### Computed Fermi velocity and density of states near the Fermi level for elemental crystals

The following table summarizes the Fermi velocity and density of states near the Fermi level of 7 elemental crystals, as calculated with VASP 6.6.1 at the SCAN level. The crystal structures had been relaxed beforehand with PBE.

```
crystal,structure,mean Fermi velocity (×10⁵ m/s),DOS within 0.2 eV of the Fermi level (states/eV per atom)
Sn,I4_1/amd,13.1,0.471
Rh,hcp,3.9,1.638
S,C2/m,4.9,0.349
Ge,I4_1/amd,13.7,0.399
In,I4_1/amd,12.7,0.559
Si,I4_1/amd,13.2,0.336
Ag,fcc,14.5,0.264
```

Of all entries, Rh shows the highest density of states near the Fermi level (1.638 states/eV per atom) and Ag the lowest (0.264 states/eV per atom). In most cases, the Fermi velocity is lower where the density of states near the Fermi level is higher. A deviation is observed for Sn compared with S. Its density of states near the Fermi level is higher (0.471 states/eV per atom against 0.349 states/eV per atom), but its Fermi velocity (13.1 ×10⁵ m/s) is higher than that of S (4.9 ×10⁵ m/s).